**Crystals of space group P-6 that contain phosphorus: formation energy and maximum zone-centre phonon frequency without LO shift**

The table below lists formation energy and maximum zone-centre phonon frequency without LO shift for 12 crystals of space group P-6 that contain phosphorus, all calculated at the PET-OMat-S level with UPET 0.3.1.

<table>
<tr><th>crystal</th><th>formation energy (eV/atom)</th><th>max. phonon at Γ, no LO shift (cm⁻¹)</th></tr>
<tr><td>Si3Ge3P8</td><td>0.160</td><td>480.6</td></tr>
<tr><td>Si3Sn3P8</td><td>0.174</td><td>473.1</td></tr>
<tr><td>Si3Pb3P8</td><td>0.306</td><td>465.3</td></tr>
<tr><td>Mg5Co9P7</td><td>−0.581</td><td>429.0</td></tr>
<tr><td>Ta2VP3</td><td>−0.281</td><td>408.7</td></tr>
<tr><td>Mn3Ru3AsP2</td><td>−0.426</td><td>392.9</td></tr>
<tr><td>Mn3Co3AsP2</td><td>−0.518</td><td>392.4</td></tr>
<tr><td>Ca3Ag3SbP2</td><td>−0.708</td><td>225.3</td></tr>
<tr><td>Ca3Ag3BiP2</td><td>−0.645</td><td>220.6</td></tr>
<tr><td>Ca3Ag3Sb2P</td><td>−0.703</td><td>218.0</td></tr>
<tr><td>Sr3Hg3As2P</td><td>−0.647</td><td>157.6</td></tr>
<tr><td>Ba3Hg3As2P</td><td>−0.653</td><td>157.3</td></tr>
</table>

Looking across the table, formation energy and maximum zone-centre phonon frequency without LO shift tend to rise together, although the trend is not strict. For Sr3Hg3As2P and Ca3Ag3SbP2, things go the other way: Sr3Hg3As2P leads in formation energy with −0.647 eV/atom against −0.708 eV/atom, but its maximum zone-centre phonon frequency without LO shift is lower, at 157.6 cm⁻¹ compared with 225.3 cm⁻¹. At 0.306 eV/atom, the formation energy of Si3Pb3P8 is the highest in the set, while Ca3Ag3SbP2 comes lowest with −0.708 eV/atom.